Results: maximum shift of a host atom, outward shift of the neighbours and defect formation energy of point defects in crystals that contain osmium

The values of maximum shift of a host atom, outward shift of the neighbours and defect formation energy shown here for 11 point defects in crystals that contain osmium come from MACE-MPA-0 calculations carried out in MACE.

| crystal | crystal structure | defect | max. shift of a host atom (Å) | mean outward shift of neighbours (Å) | defect formation energy (eV) |
|---|---|---|---|---|---|
| Ba2LiOsO6 | Fm-3m | Li-on-Os antisite, cell of 40 atoms | 0.2 | 0.172 | 6.636 |
| Ba2NaOsO6 | Fm-3m | Ba vacancy, cell of 29 atoms | 0.2 | 0.068 | 6.032 |
| OsS2 | Pa-3 | Os-on-S antisite, cell of 24 atoms | 0.1 | 0.045 | 4.839 |
| CsOs2O6 | Fd-3m | Cs vacancy, cell of 35 atoms | 0.1 | 0.033 | 3.139 |
| Os | hcp | Os vacancy, cell of 35 atoms | 0.0 | 0.001 | 3.055 |
| CsRbOs4O12 | F-43m | Os vacancy, cell of 35 atoms | 0.4 | 0.167 | 2.949 |
| LaOs4As12 | Im-3 | Os-on-As antisite, cell of 34 atoms | 0.1 | -0.053 | 2.848 |
| EuOs4Sb12 | Im-3 | Os-on-Sb antisite, cell of 34 atoms | 0.5 | -0.229 | 2.525 |
| Pt4Os | R-3m | Os vacancy, cell of 34 atoms | 0.1 | -0.003 | 1.134 |
| TiOsP | P-62m | Os vacancy, cell of 26 atoms | 0.2 | -0.021 | 0.903 |
| OsSi | R3 | Si-on-Os antisite (13-fold site), +1% biaxial strain in the (111) plane, cell of 32 atoms | 0.2 | -0.014 | 0.708 |

The outward shift of the neighbours is largest for the Li-on-Os antisite in Ba2LiOsO6 and smallest for the Os-on-Sb antisite in EuOs4Sb12, at 0.172 Å and -0.229 Å respectively. Broadly speaking, crystals whose outward shift of the neighbours is larger mostly have a higher defect formation energy too. One exception is the Si-on-Os antisite in OsSi against the Os-on-Sb antisite in EuOs4Sb12: the Si-on-Os antisite in OsSi has the larger outward shift of the neighbours (-0.014 Å against -0.229 Å), yet its defect formation energy is lower, at 0.708 eV compared with 2.525 eV. The 4 crystals that contain oxygen have a mean outward shift of the neighbours of 0.110 Å, compared with -0.039 Å for the rest. The defects carry no charge, and atoms are exchanged with the pure elements when computing their energies.